# Crystals that contain magnesium compared by effective electron mass and shear modulus

Using the unnamed code with PBEsol, we computed the effective electron mass and shear modulus of 12 crystals that contain magnesium. The table summarizes the results.

```
crystal        structure  electron mass (mₑ)  shear modulus (GPa)
MgZn4O5             C2/m               0.216                 76.4
MgMnF6             Fm-3m               1.448                 40.3
MgGePN              P3m1               0.317                 40.1
Mg2Zn3CdO6          P31m               0.208                 37.3
MgZnSiS4            Imma               0.516                 27.1
MgZnAlCuTe4          I-4               0.117                 19.9
LiMg2GaS4          I-42m               0.294                 19.2
Mg2ZnHgTeS3           Cm               0.157                 18.4
MgZnCd2Te2Se2         P1               0.095                 16.4
Mg4Zn3CdTe8          R3m               0.110                 15.2
Mg2ZnHgTe4         I-42m               0.100                 14.3
Mg2Cd2Te3S            Cm               0.138                 13.9
```

As the effective electron mass rises, the shear modulus mostly rises too, though not in every case. Despite an effective electron mass of 0.516 mₑ, larger than the 0.216 mₑ of MgZn4O5, MgZnSiS4 has a shear modulus of 27.1 GPa, which is lower than the 76.4 GPa of MgZn4O5.